The table below collects the maximum zone-centre phonon frequency without LO shift and refractive index of 10 crystals of space group P4/mmm that contain oxygen, all of them calculated with PBEsol in VASP.

```json
[
  {"crystal": "Li2TaNbO6", "max. phonon at Γ, no LO shift (cm⁻¹)": 909.8, "long-wavelength refractive index": 2.392},
  {"crystal": "Ca2ZrHfO6", "max. phonon at Γ, no LO shift (cm⁻¹)": 832.3, "long-wavelength refractive index": 2.140},
  {"crystal": "Ca2TaAlO6", "max. phonon at Γ, no LO shift (cm⁻¹)": 819.8, "long-wavelength refractive index": 2.141},
  {"crystal": "Ca2InSbO6", "max. phonon at Γ, no LO shift (cm⁻¹)": 789.7, "long-wavelength refractive index": 2.086},
  {"crystal": "NaLaTi2O6", "max. phonon at Γ, no LO shift (cm⁻¹)": 774.7, "long-wavelength refractive index": 2.514},
  {"crystal": "BaSr2Ti3O9", "max. phonon at Γ, no LO shift (cm⁻¹)": 766.0, "long-wavelength refractive index": 2.552},
  {"crystal": "Ba2TiSnO6", "max. phonon at Γ, no LO shift (cm⁻¹)": 674.1, "long-wavelength refractive index": 2.343},
  {"crystal": "MgZnO2", "max. phonon at Γ, no LO shift (cm⁻¹)": 497.4, "long-wavelength refractive index": 2.068},
  {"crystal": "Mg2SO", "max. phonon at Γ, no LO shift (cm⁻¹)": 483.2, "long-wavelength refractive index": 2.138},
  {"crystal": "SrZrTeO2", "max. phonon at Γ, no LO shift (cm⁻¹)": 327.1, "long-wavelength refractive index": 2.694}
]
```

The highest maximum zone-centre phonon frequency without LO shift in the table belongs to Li2TaNbO6 and the lowest to SrZrTeO2, the two values being 909.8 cm⁻¹ and 327.1 cm⁻¹. No clear connection between the maximum zone-centre phonon frequency without LO shift and the refractive index can be made out in this table. Among the 3 crystals that contain calcium, the maximum zone-centre phonon frequency without LO shift is 813.9 cm⁻¹ on average, while the remaining crystals give a mean of 633.2 cm⁻¹.